Below are the electron affinity, minimum direct gap and ionisation energy of 10 films that contain indium, all computed with LDA using PySCF. All crystal structures had been relaxed with another method, PBE, before these runs.

| crystal | crystal structure | film | electron affinity (eV) | minimum direct gap (eV) | ionisation energy (eV) |
|---|---|---|---|---|---|
| Al2InP3(11-20) | P3m1 | 8.0 Å | 4.4 | 1.543 | 5.757 |
| InSb(11-20) | wurtzite | 4.7 Å | 3.8 | 1.361 | 5.191 |
| InAs(110) | zinc blende | 8.8 Å | 4.3 | 0.711 | 5.013 |
| InBP2(11-20) | P3m1 | 7.3 Å | 4.5 | 0.965 | 5.068 |
| YScInN3(010) | – | 7 Å, Y at the surface | 3.2 | 1.286 | 4.327 |
| InP(110) | zinc blende | 10.5 Å | 4.5 | 0.900 | 5.448 |
| AlInAs2(11-20) | R3m | 6.3 Å | 4.9 | 0.585 | 5.400 |
| Li4In2Te3(111) | – | 11 Å, In at the surface | 3.0 | 1.845 | 4.607 |
| AlIn2As2P(010) | Cm | 8.4 Å | 4.1 | 1.184 | 5.326 |
| AlInSbAs(110) | P222_1 | 13.1 Å | 4.3 | 0.792 | 5.090 |

Where the minimum direct gap is larger, the electron affinity is usually smaller. Not all crystals follow this. Al2InP3(11-20) has a larger minimum direct gap than AlIn2As2P(010) (1.543 eV against 1.184 eV) but a larger electron affinity (4.4 eV against 4.1 eV). Averaged over the 4 crystals that contain arsenic, the minimum direct gap is 0.818 eV. For the others it is 1.317 eV. Li4In2Te3(111) tops the table in minimum direct gap with 1.845 eV, while AlInAs2(11-20) is at the bottom with 0.585 eV.